For 6 crystals that contain lead, the table gives the band gaps as calculated with PBE+D3 in ABINIT 10.8.3. The crystal structures were relaxed beforehand with PBEsol, a different method from the one used for these values. The mean atomic mass follows from the chemical formula alone and did not need any calculation.

```
crystal,mean atomic mass (u),band gap (eV)
Sn5PbC6 (P3m1),72.7,0.4
CsPbBr3 (cubic perovskite),116.0,1.5
Si5PbC6 (P3m1),35.0,0.3
PbBrF (P4/nmm),102.0,2.6
SiPbS4 (I-4),60.6,0.9
CsPbI3 (cubic perovskite),144.2,1.3
```

Looking at the band gap column, the largest value belongs to PbBrF (2.6 eV) and the smallest to Si5PbC6 (0.3 eV). On the whole, the band gap is larger where the mean atomic mass is higher. Against this tendency, CsPbI3 has a higher mean atomic mass than PbBrF (144.2 u against 102.0 u) and still a smaller band gap (1.3 eV against 2.6 eV).